Table lists 7 films that contain tungsten with mean nearest-neighbour distance and surface energy, calculated with PET-OMAD-S in UPET.

```json
[
  {"crystal": "W2Mo3(100)", "crystal structure": "C2/m", "film": "12.9 Å", "mean nearest-neighbour distance (Å)": 2.62, "surface energy (J/m²)": 3.231},
  {"crystal": "WMo6(110)", "crystal structure": "C2/m", "film": "8.6 Å", "mean nearest-neighbour distance (Å)": 2.59, "surface energy (J/m²)": 3.227},
  {"crystal": "TaWMo(010)", "crystal structure": "Amm2", "film": "6.8 Å", "mean nearest-neighbour distance (Å)": 2.70, "surface energy (J/m²)": 3.155},
  {"crystal": "Pt3W(100)", "crystal structure": "I4/mmm", "film": "7.8 Å", "mean nearest-neighbour distance (Å)": 2.64, "surface energy (J/m²)": 2.520},
  {"crystal": "AlW2Si3(110)", "crystal structure": "P4mm", "film": "9.1 Å", "mean nearest-neighbour distance (Å)": 2.56, "surface energy (J/m²)": 2.404},
  {"crystal": "WSiC2(11-20)", "crystal structure": "P3m1", "film": "4.6 Å", "mean nearest-neighbour distance (Å)": 1.87, "surface energy (J/m²)": 2.120},
  {"crystal": "TiWO5(100)", "crystal structure": "Pmn2_1", "film": "3.8 Å", "mean nearest-neighbour distance (Å)": 1.78, "surface energy (J/m²)": 0.485}
]
```

Of all entries, TaWMo(010) has the largest mean nearest-neighbour distance and TiWO5(100) the smallest (2.70 Å and 1.78 Å). Crystals with a larger mean nearest-neighbour distance mostly have a higher surface energy as well. Counterexample: mean nearest-neighbour distance of TaWMo(010) is larger than that of W2Mo3(100) (2.70 Å, 2.62 Å), yet the surface energy of TaWMo(010) is lower (3.155 J/m², 3.231 J/m²).